# Young's modulus, minimum optical phonon frequency and bulk modulus across crystals of two elements

Below are 14 crystals of two elements with their Young's modulus, minimum optical phonon frequency and bulk modulus, each calculated with MEAM using LAMMPS.

```
crystal         Young's modulus (GPa)  min. optical phonon at Γ (cm⁻¹)  bulk modulus (GPa)
MgAl4 (C2/m)                     65.9                           144.18                65.9
CoCu3 (Cmcm)                    155.9                           114.61               155.9
CoCu (P4/nmm)                   159.6                           131.59               152.1
Ni3Pd4 (R-3m)                   165.6                            46.40               188.8
NiCu (P4/mmm)                   187.3                           185.96               165.5
Fe3Ni5 (Pmm2)                   193.3                           138.27               177.9
Ni2Pd (I4/mmm)                  195.4                           145.18               186.8
Ni3Pd (Pmmm)                    199.5                           136.51               187.1
Ni3Pd (Pmmn)                    200.2                           128.09               186.7
NiPt (P4/mmm)                   226.3                           184.05               231.6
Co2Ni (I4/mmm)                  230.1                           194.19               200.1
Co7Ni2 (P-31m)                  231.3                           136.02               206.5
Co6Pd (P-3m1)                   236.9                            33.67               211.8
Co3Pd (Pmmm)                    290.1                           132.20               250.6
```

Knowing the bulk modulus of a crystal in this table says little about its minimum optical phonon frequency. The minimum optical phonon frequency averages 103.67 cm⁻¹ over the 6 crystals that contain palladium and 153.61 cm⁻¹ over all others.